### Crystals with the cubic perovskite structure: effective hole mass, density, mean nearest-neighbour distance and band gap

Values of effective hole mass, density, mean nearest-neighbour distance and band gap for 7 crystals with the cubic perovskite structure are given below. They were calculated with VASP 6.6.1 at the HSE06 level.

```
crystal  hole mass (mₑ)  density (g/cm³)  mean nearest-neighbour distance (Å)  band gap (eV)
LiPbBr3           0.157            3.655                                3.199            2.1
RbPbBr3           0.169            4.215                                3.217            2.3
CaSiO3            0.858            4.240                                1.933            5.8
CsPbBr3           0.171            4.543                                3.228            2.3
RbCdF3            0.973            4.780                                2.413            5.2
YGaO3             0.779            6.289                                2.053            4.3
LuGaO3            0.772            9.011                                2.046            4.6
```

Where the band gap is larger, the effective hole mass is mostly larger too. CaSiO3 and RbCdF3 go against this tendency. CaSiO3 has the larger band gap of the two (5.8 eV against 5.2 eV). Yet its effective hole mass is smaller: 0.858 mₑ against 0.973 mₑ. The effective hole mass ranges from 0.157 mₑ for LiPbBr3 to 0.973 mₑ for RbCdF3.